**Point defects in crystals that contain platinum and their calculated maximum atomic spin moment and density of states near the Fermi level**

The table below lists the maximum atomic spin moment and density of states near the Fermi level of 6 point defects in crystals that contain platinum, calculated at the r2SCAN+rVV10 level with VASP 6.6.1.

| crystal | crystal structure | defect | max. spin moment of an atom (μB) | DOS within 0.4 eV of the Fermi level (states/eV per atom) |
|---|---|---|---|---|
| FeCoNiPt | P2/m | 25% Zn | 3.1 | 0.7 |
| VPtS4 | P-3m1 | Fe-doped, cell of 24 atoms | 1.9 | 0.5 |
| GdPt2Sn | P6_3/mmc | 12.5% Al | 6.8 | 0.4 |
| VPt3S8 | P-3m1 | Ta-doped, cell of 36 atoms | 1.4 | 0.4 |
| PtSe2 | CdI2 type | Fe-doped, cell of 27 atoms | 1.2 | 0.2 |
| Pt2Se3S | P3m1 | Fe-doped, cell of 24 atoms | 1.3 | 0.2 |

Across the table, the maximum atomic spin moment generally follows the density of states near the Fermi level: where the density of states near the Fermi level is higher, the maximum atomic spin moment is usually larger too. This trend does not hold for every pair, however. Of Fe-doped VPtS4 and GdPt2Sn with 12.5% Al, Fe-doped VPtS4 has the higher density of states near the Fermi level (0.5 states/eV per atom against 0.4 states/eV per atom), yet its maximum atomic spin moment (1.9 μB) is smaller than that of GdPt2Sn with 12.5% Al (6.8 μB).